# Calculated density and bulk modulus for a set of crystals that contain aluminium

For 8 crystals that contain aluminium, the density and bulk modulus given below were computed with UPET at the PET-OMat-S level.

| crystal | structure | density (g/cm³) | bulk modulus (GPa) |
|---|---|---|---|
| Al6CuPt3Ir2 | Cmmm | 11.7 | 181.6 |
| TiAl2Rh | R-3m | 5.5 | 117.3 |
| Sc2AlInN4 | Fmmm | 5.3 | 196.9 |
| Al2GaN3 | I4/mmm | 5.2 | 250.8 |
| Al4Ga4SbN7 | Cm | 4.9 | 111.1 |
| TiNbAl2 | P4/mmm | 4.9 | 124.2 |
| AlAgS2 | P3m1 | 4.4 | 76.0 |
| Sc2Al6Ga3InP12 | P1 | 3.0 | 72.4 |

Of all entries, Al2GaN3 shows the highest bulk modulus, 250.8 GPa, whereas the bulk modulus of Sc2Al6Ga3InP12, 72.4 GPa, is the lowest. The bulk modulus generally follows the density, being higher in crystals whose density is higher. A counterexample is given by Al6CuPt3Ir2 and Al2GaN3. With a density of 11.7 g/cm³, Al6CuPt3Ir2 exceeds Al2GaN3 (5.2 g/cm³) in this respect, but its bulk modulus, 181.6 GPa, is lower than the 250.8 GPa found for Al2GaN3. For the 3 entries that contain nitrogen, the mean bulk modulus amounts to 186.3 GPa, as against 114.3 GPa for the rest.